### Band gap, electron affinity and ionisation energy for a set of films with (100) faces that contain selenium

The table lists band gap, electron affinity and ionisation energy for 10 films with (100) faces that contain selenium, calculated with r2SCAN in VASP 6.6.1. The geometries were taken from a previous relaxation with PBEsol.

```
crystal           crystal structure                     film  band gap (eV)  electron affinity (eV)  ionisation energy (eV)
Cd5SeS4(100)                   Imm2                    8.3 Å            2.1                     4.1                    6.19
Hf3Se2O4(100)                     –   8 Å, Se at the surface            1.2                     4.8                    5.97
Cd2HgSe2S(100)                 Imm2                    8.5 Å            1.4                     4.4                    5.89
Zn3Hg3Se4S2(100)                  –   11 Å, S at the surface            1.3                     4.6                    5.89
ZnHgSe2(100)                      –  11 Å, Se at the surface            1.2                     4.5                    5.71
TeSe5(100)                       C2                   21.1 Å            0.6                     5.1                    5.67
Zn3CdHgSe5(100)                Imm2                    4.1 Å            2.1                     3.6                    5.66
CdPbSe2(100)                 Pmn2_1                    8.1 Å            1.5                     3.9                    5.41
Sn2SeS(100)                  Pmn2_1                    6.2 Å            0.7                     4.3                    5.03
Bi2SeO2(100)                 I4/mmm                    7.7 Å            1.7                     3.3                    5.01
```

The data show a tendency for electron affinity to decrease as band gap increases: entries with a larger band gap mostly have a smaller electron affinity. The tendency does not hold for Zn3Hg3Se4S2(100) compared with Sn2SeS(100). With band gap values of 1.3 eV and 0.7 eV, their electron affinities are 4.6 eV and 4.3 eV, so the electron affinity of Zn3Hg3Se4S2(100) is larger. The largest electron affinity in the table belongs to TeSe5(100) (5.1 eV), the smallest to Bi2SeO2(100) (3.3 eV).